With PET-OMat-S in UPET, the transverse speed of sound and volume per atom were calculated for 9 crystals that contain cobalt. The results are listed in the table.

| crystal | structure | transverse speed of sound (km/s) | volume per atom (Å³) |
|---|---|---|---|
| Co2Ni2PdSi10 | Imm2 | 2.8 | 13.6 |
| Co2CuAg3Sn2 | Amm2 | 1.5 | 16.5 |
| MnCoNi | I4mm | 3.5 | 10.6 |
| MnFeCoPd | P4mm | 2.4 | 13.3 |
| TiCo2SnO6 | R3 | 3.2 | 11.2 |
| ScCo2 | cubic Laves | 2.7 | 13.6 |
| CoNiPd2 | P3m1 | 2.4 | 13.3 |
| Co4CuIrWMo | Pm | 2.9 | 12.4 |
| CoCuW2 | P4/mmm | 2.3 | 13.6 |

A tendency is seen between volume per atom and transverse speed of sound. Where the volume per atom is larger, the transverse speed of sound is mostly lower. Co2Ni2PdSi10 is an exception. Its volume per atom is larger than that of MnFeCoPd (13.6 Å³ against 13.3 Å³). Yet its transverse speed of sound, 2.8 km/s, is higher than that of MnFeCoPd, 2.4 km/s. Of all entries, the transverse speed of sound of MnCoNi is highest (3.5 km/s). That of Co2CuAg3Sn2 is lowest (1.5 km/s).